**Crystals that contain magnesium: mean nearest-neighbour distance, shear modulus and transverse speed of sound**

Listed here are 7 crystals that contain magnesium together with their mean nearest-neighbour distance, shear modulus and transverse speed of sound, each calculated with vdW-DF-C09 in SIESTA.

| crystal | structure | mean nearest-neighbour distance (Å) | shear modulus (GPa) | transverse speed of sound (km/s) |
|---|---|---|---|---|
| LiMg2Ga | Heusler | 2.881 | 24 | 2.9 |
| LiMg2Ag | Heusler | 2.863 | 29 | 2.8 |
| Mg3P2 | P-3m1 | 2.602 | 32 | 3.7 |
| MgScAg2 | Heusler | 2.883 | 35 | 2.3 |
| MgAg | CsCl type | 2.847 | 37 | 2.5 |
| LiMg2Zn | Heusler | 2.841 | 39 | 3.7 |
| CsKMg2F6 | Fm-3m | 2.227 | 51 | 3.6 |

Of the crystals in the table, MgScAg2 has the largest mean nearest-neighbour distance (2.883 Å) and CsKMg2F6 the smallest (2.227 Å). Crystals with a higher transverse speed of sound tend to have a smaller mean nearest-neighbour distance. LiMg2Ga and MgAg run against this tendency. LiMg2Ga has the higher transverse speed of sound of the two (2.9 km/s against 2.5 km/s), yet its mean nearest-neighbour distance is larger (2.881 Å against 2.847 Å).